### The Fermi velocity and volume per atom of crystals that contain hafnium, as calculated

For 6 crystals that contain hafnium, the Fermi velocity and volume per atom were calculated with PBE, using Quantum ESPRESSO, and are collected in the following table. The mean atomic mass is not a result of the calculations but follows directly from the formula.

```
crystal,structure,mean Fermi velocity (×10⁵ m/s),volume per atom (Å³),mean atomic mass (u)
HfVCN,P4/mmm,4.191,10.78,63.86
HfNbCN,P4/mmm,7.662,11.53,74.35
HfWSiC,R3m,3.764,14.38,100.61
HfPt,CsCl type,6.335,18.47,186.79
Hf2Ag,I4/mmm,4.575,20.79,154.95
HfSe2,fluorite,5.296,23.51,112.14
```

The volume per atom ranges from 10.78 Å³ for HfVCN to 23.51 Å³ for HfSe2. The volume per atom and the mean atomic mass broadly rise together: the crystals with a larger volume per atom mostly have a higher mean atomic mass.

This does not hold for HfSe2 and HfPt. The volume per atom of HfSe2 is larger (23.51 Å³ against 18.47 Å³), but its mean atomic mass is lower, at 112.14 u against 186.79 u. The mean volume per atom is 12.23 Å³ among the 3 crystals that contain carbon and 20.92 Å³ among the others. The densities here are likely slightly too low, since PBE usually gives volumes slightly larger than measured.